Calculated minimum direct gap, electron affinity and ionisation energy for films with (11-20) faces

The following table gathers the minimum direct gap, electron affinity and ionisation energy of 6 films with (11-20) faces. All values come from calculations with PW91, carried out in Quantum ESPRESSO. All crystal structures had first been relaxed with PBE, and the calculations were then carried out on those structures.

| crystal | crystal structure | film | minimum direct gap (eV) | electron affinity (eV) | ionisation energy (eV) |
|---|---|---|---|---|---|
| CsKBr2(11-20) | R-3m | 9.9 Å | 3.8 | 1.7 | 5.50 |
| Si5Ge(11-20) | P3m1 | 7.8 Å, H-capped | 1.3 | 3.5 | 4.78 |
| NaBiTeSe(11-20) | R3m | 8.7 Å | 1.5 | 3.6 | 4.93 |
| Mg2AsI(11-20) | R3m | 11.2 Å | 1.3 | 3.7 | 4.97 |
| Cd2AsCl(11-20) | P3m1 | 9.0 Å | 0.8 | 4.4 | 5.19 |
| In2PN(11-20) | P3m1 | 7.8 Å | 0.7 | 4.7 | 5.29 |

Of the crystals in the table, CsKBr2(11-20) has the highest ionisation energy, 5.50 eV, and Si5Ge(11-20) the lowest, 4.78 eV. Setting the electron affinity beside the ionisation energy, we see no recognizable trend in the values of this table.